Calculated surface energy and work function of films with (100) faces

The table below lists the surface energy and work function of 9 films with (100) faces, as they were calculated with PBE in GPAW.

| crystal | crystal structure | film | surface energy (J/m²) | work function (eV) |
|---|---|---|---|---|
| TiNiSi(100) | P4/nmm | 7.2 Å | 2.39 | 4.3 |
| Mg3Zn2O5(100) | C2/m | 8.7 Å | 2.38 | 5.1 |
| Co4Ir(100) | C2/m | 7.3 Å | 2.26 | 4.6 |
| YSc2In2N5(100) | C2/m | 19.0 Å | 2.00 | 5.0 |
| CoCu(100) | C2/m | 20.6 Å | 1.65 | 4.9 |
| Ni3Pd(100) | Pmmn | 6.3 Å | 1.64 | 5.1 |
| CoPdO2(100) | R-3m | 4.8 Å | 1.00 | 5.0 |
| Cu2Sb(100) | P4/nmm | 6.1 Å | 0.82 | 4.5 |
| CsRb4Ca2As3(100) | I4/mmm | 10.9 Å | 0.20 | 2.1 |

In this table, knowing the surface energy of a crystal said little about its work function.